Crystals that contain antimony compared by effective hole mass and band gap

The table lists the effective hole mass and band gap of 8 crystals that contain antimony, calculated with RPBE in GPAW. The structures had been relaxed beforehand with a different method, PBEsol. Such calculations leave open whether every crystal here can be made. Some exist only on paper.

```
crystal              hole mass (mₑ)  band gap (eV)
TaSbO5 (Amm2)                 2.010          1.384
Au6SbAsS6 (R3)                0.704          1.287
Au3SbS3 (R3c)                 0.503          1.029
Al6Sb5As (Pm)                 0.192          0.825
Al3InSb2As2 (Pm)              0.190          0.748
Al5Ga2InSb2As6 (Pm)           0.298          0.729
InAlSb2 (P3m1)                0.110          0.575
ScGaSb2 (P3m1)                0.167          0.528
```

Where the band gap is larger, the effective hole mass tends to be larger as well. The tendency does not hold for Al6Sb5As against Al5Ga2InSb2As6. With a band gap of 0.825 eV against 0.729 eV, Al6Sb5As still has an effective hole mass of 0.192 mₑ, which is smaller than the 0.298 mₑ of Al5Ga2InSb2As6. Of these, TaSbO5 has the largest effective hole mass (2.010 mₑ) and InAlSb2 the smallest effective hole mass (0.110 mₑ). For the 4 crystals that contain aluminium, the mean effective hole mass is 0.198 mₑ. For the rest it is 0.846 mₑ.